## Calculated maximum shift of a host atom, density of states near the Fermi level and defect formation energy of point defects in crystals that contain tellurium

This table covers 9 point defects in crystals that contain tellurium. For each crystal it gives the maximum shift of a host atom, density of states near the Fermi level and defect formation energy. The values come from calculations with rev-vdW-DF2, run in VASP 6.6.1.

```
crystal     crystal structure                                             defect  max. shift of a host atom (Å)  DOS within 0.4 eV of the Fermi level (states/eV per atom)  defect formation energy (eV)
Sn2TeSe2S                  Pm                        S vacancy, cell of 23 atoms                            0.2                                                        0.3                         1.239
NbWTe2S2                P-6m2                  Te interstitial, cell of 25 atoms                            1.2                                                        0.4                         3.600
Sc2GaAuTe5               P3m1                  Au interstitial, cell of 37 atoms                            2.1                                                        0.3                        −0.001
ZrHfTeSe3                P3m1                       Hf vacancy, cell of 23 atoms                            0.4                                                        0.3                         4.662
GaGe2SbTe5               P3m1        Te vacancy (next to 3 Ga), cell of 35 atoms                            0.3                                                        0.3                         0.997
Hf2Te2SeS                P3m1         Hf vacancy (3-fold site), cell of 23 atoms                            0.7                                                        0.2                         4.428
VMoTe3Se                 P3m1  Mo-on-Te antisite (site 3 of 3), cell of 24 atoms                            0.2                                                        0.6                         4.162
Hf3Te3Se2S               P3m1                 Se-on-S antisite, cell of 36 atoms                            0.0                                                        0.2                         0.545
PtTeSe                   P3m1                Se-on-Pt antisite, cell of 27 atoms                            0.4                                                        0.4                         1.376
```

Sorting these crystals by defect formation energy gives no clear pattern in the density of states near the Fermi level. No crystal in the table has a defect formation energy above that of the Hf vacancy in ZrHfTeSe3, which is 4.662 eV. None has a defect formation energy below that of the Au interstitial in Sc2GaAuTe5, which is −0.001 eV. The defects are neutral. Their energies are for atoms exchanged with the pure elements.